## Table of calculated minimum direct gaps: crystals that contain magnesium

This memo collects calculated minimum direct gaps for 16 crystals that contain magnesium. The calculations were run with PBE in GPAW. Before these calculations, the structures were relaxed with PBEsol. Unlike the other columns, the mean atomic mass comes from the formula alone, not from the calculations.

```
crystal        structure  mean atomic mass (u)  minimum direct gap (eV)
BaCaMg4As4          P2/m                    57                      1.1
Mg2ZnCdO4           C2/m                    36                      1.4
Mg3Zn2O5            C2/m                    28                      2.9
Mg2Zn3CdO6            R3                    38                      1.3
MgO            rock salt                    20                      4.8
MgTiO3               R3c                    24                      3.7
Li4MgZnSiGeO8         Pm                    22                      3.9
MgHg2S3           Pmn2_1                    87                      0.4
Mg2HgTe2Se          Imm2                    97                      1.1
Mg3CdHgSe4S           Pm                    73                      0.8
MgZn2O3               R3                    34                      1.5
NaMgF3              Pnma                    21                      7.0
MgZnO2                C2                    30                      1.9
MgCdCu4Si2Se8         Pm                    67                      0.7
MgCdSe2            I-42d                    74                      1.6
MgSiN2            Pna2_1                    20                      4.5
```

The largest minimum direct gap in the table belongs to NaMgF3 (7.0 eV), and the smallest belongs to MgHg2S3 (0.4 eV). In most cases, a larger minimum direct gap goes together with a lower mean atomic mass.

Comparing MgCdSe2 with BaCaMg4As4 shows an exception. The minimum direct gap of MgCdSe2 is larger (1.6 eV against 1.1 eV), while its mean atomic mass is higher (74 u against 57 u). Averaged over the 3 crystals that contain mercury, the minimum direct gap is 0.8 eV, compared with 2.8 eV for the rest.

It should be kept in mind that some of these crystals exist only on paper. Calculations like these cannot show whether they can be made.